### Density, effective electron mass, band gap and volume per atom computed for crystals that contain niobium

Values of density, effective electron mass, band gap and volume per atom for 11 crystals that contain niobium follow. They were calculated with PBE in VASP 6.6.1.

\begin{tabular}{lrrrrr}
\hline
crystal & structure & density (g/cm³) & electron mass (mₑ) & band gap (eV) & volume per atom (Å³) \\
\hline
NaNbS3 & R3c & 3.20 & 0.52 & 0.922 & 22.005 \\
NbAsO5 & Pnma & 3.61 & 0.87 & 2.469 & 16.275 \\
Rb3NbO8 & I-42m & 3.72 & 2.22 & 2.825 & 17.759 \\
NbPO5 & P4/nmm & 3.84 & 1.72 & 3.257 & 12.579 \\
NbVO5 & Cm & 3.93 & 1.57 & 1.738 & 13.501 \\
LaNb2AlO8 & Cm & 4.47 & 1.49 & 3.124 & 14.859 \\
BaTa2Nb2O11 & R-3m & 5.20 & 0.89 & 2.550 & 17.170 \\
NbTlS3 & Pnma & 5.41 & 0.65 & 0.557 & 24.170 \\
Sr2NbInN4 & C2/m & 6.29 & 0.35 & 0.453 & 14.491 \\
NbAgWO6 & R3 & 6.62 & 0.91 & 1.921 & 13.404 \\
LuYNb2O8 & P1 & 6.65 & 2.06 & 2.875 & 12.021 \\
\hline
\end{tabular}

At 2.22 mₑ, the effective electron mass of Rb3NbO8 is the largest effective electron mass in the table. At 0.35 mₑ, that of Sr2NbInN4 is the smallest effective electron mass. Effective electron mass and band gap tend to rise together. NbVO5 is an exception: its effective electron mass is larger than that of BaTa2Nb2O11 (1.57 mₑ against 0.89 mₑ), yet its band gap is smaller (1.738 eV against 2.550 eV). The mean effective electron mass is 1.47 mₑ among the 8 crystals that contain oxygen and 0.51 mₑ among the others.

Band gaps calculated with PBE are usually smaller than measured ones.